# Calculated densities of states near the Fermi level for crystals that contain selenium

I calculated the densities of states near the Fermi level of 9 crystals that contain selenium with r2SCAN+rVV10, using VASP, and the values are collected in the table below. I should mention that the geometries were relaxed beforehand with PBE+D3(BJ). Keep in mind that the mean atomic mass is not a computed result. It is fixed by the composition.

```
crystal    structure  mean atomic mass (u)  DOS within 0.2 eV of the Fermi level (states/eV per atom)
AlInTeSe2         Cm                 85.47                                                       0.09
HfTeSe         P-3m1                128.35                                                       0.15
TiMoSe4        P-6m2                 76.62                                                       0.17
GaSbTeSe2       C2/m                 95.41                                                       0.29
SnSeS          P-6m2                 76.58                                                       0.36
Sb2Se         P4/nmm                107.50                                                       0.39
ZrV2Se5S        P3m1                 68.89                                                       0.39
Sn2TeSe2S       P3m1                 92.50                                                       0.44
ReMoSe2S2        R3m                 84.04                                                       0.51
```

As far as I can tell, knowing the density of states near the Fermi level of a crystal in this set tells you little about its mean atomic mass. ReMoSe2S2 comes out on top in density of states near the Fermi level at 0.51 states/eV per atom, while AlInTeSe2 sits at the bottom with 0.09 states/eV per atom. The 4 crystals that contain sulfur have a mean density of states near the Fermi level of 0.42 states/eV per atom. For the others it is 0.22 states/eV per atom.